For 14 crystals of two elements, the Fermi velocity and density of states near the Fermi level were calculated with rSCAN using GPAW 26.7.0, and the results are collected in the table below. These calculations start from structures that had already been relaxed with PBE. The calculations do not produce the mean atomic mass, which is determined by the formula of each crystal.

| crystal | mean Fermi velocity (×10⁵ m/s) | mean atomic mass (u) | DOS within 0.2 eV of the Fermi level (states/eV per atom) |
|---|---|---|---|
| AlGa (R-3m) | 14.680 | 48.35 | 0.39 |
| AlSb (WC type) | 12.878 | 74.37 | 0.50 |
| Cu2Rh (I4/mmm) | 4.067 | 76.67 | 0.81 |
| CoRh (WC type) | 4.476 | 80.92 | 0.82 |
| FePd (CsCl type) | 3.323 | 81.13 | 1.08 |
| GaSb (WC type) | 11.715 | 95.74 | 0.46 |
| WN (rock salt) | 8.322 | 98.92 | 0.64 |
| WN (wurtzite) | 4.001 | 98.92 | 0.68 |
| InSb (WC type) | 11.289 | 118.29 | 0.50 |
| SnSb (WC type) | 12.152 | 120.23 | 0.50 |
| MnIr (P4/mmm) | 5.081 | 123.58 | 0.76 |
| CuPt (R-3m) | 7.876 | 129.31 | 0.40 |
| CuPt (P4/mmm) | 4.598 | 129.31 | 0.77 |
| GePb (I-4m2) | 11.759 | 139.91 | 0.50 |

The density of states near the Fermi level and the Fermi velocity broadly move in opposite directions: crystals with a higher density of states near the Fermi level mostly show a lower Fermi velocity. The tendency does not hold for AlSb and CuPt (R-3m). The density of states near the Fermi level is 0.50 states/eV per atom for AlSb and 0.40 states/eV per atom for CuPt (R-3m), while the Fermi velocity is 12.878 ×10⁵ m/s and 7.876 ×10⁵ m/s respectively, so the Fermi velocity of AlSb is higher. Averaged over the 4 crystals that contain antimony, the Fermi velocity is 12.008 ×10⁵ m/s. The remaining crystals average 6.818 ×10⁵ m/s.